Below, 8 crystals of space group C222_1 are listed together with their mean nearest-neighbour distance, density and formation energy, which were obtained from r2SCAN calculations in VASP.

```
crystal     mean nearest-neighbour distance (Å)  density (g/cm³)  formation energy (eV/atom)
Si3GeSnC5                                 1.930              4.8                      0.0607
Na2CdSiO4                                 1.864              3.7                     -2.2419
Si4GeSn                                   2.421              3.7                      0.0872
Na2ZnSiO4                                 1.834              3.3                     -2.3726
Na2HgSiO4                                 1.868              4.9                     -1.9890
AlIn2B2Sb5                                2.475              5.5                      0.1873
AlIn2Sb3                                  2.734              5.2                     -0.2463
Ti2SiGe3                                  2.583              6.2                     -0.4183
```

The highest density in the table is found for Ti2SiGe3 (6.2 g/cm³), the lowest for Na2ZnSiO4 (3.3 g/cm³). Crystals with a larger mean nearest-neighbour distance tend to have a higher density as well. An exception is found in Si4GeSn and Na2HgSiO4: the mean nearest-neighbour distance of Si4GeSn is larger (2.421 Å against 1.868 Å), yet its density is lower (3.7 g/cm³ against 4.9 g/cm³). The density is seen to rise at every step of the series Na2ZnSiO4 3.3 g/cm³, Na2CdSiO4 3.7 g/cm³, Na2HgSiO4 4.9 g/cm³, in which a single element is replaced by the next one down its group. The 3 crystals that contain oxygen have a mean density of 4.0 g/cm³. For the others, the mean is 5.1 g/cm³. Although Na2CdSiO4 and Na2HgSiO4 have almost equal mean nearest-neighbour distances (1.864 Å and 1.868 Å), their densities are clearly different, at 3.7 g/cm³ and 4.9 g/cm³.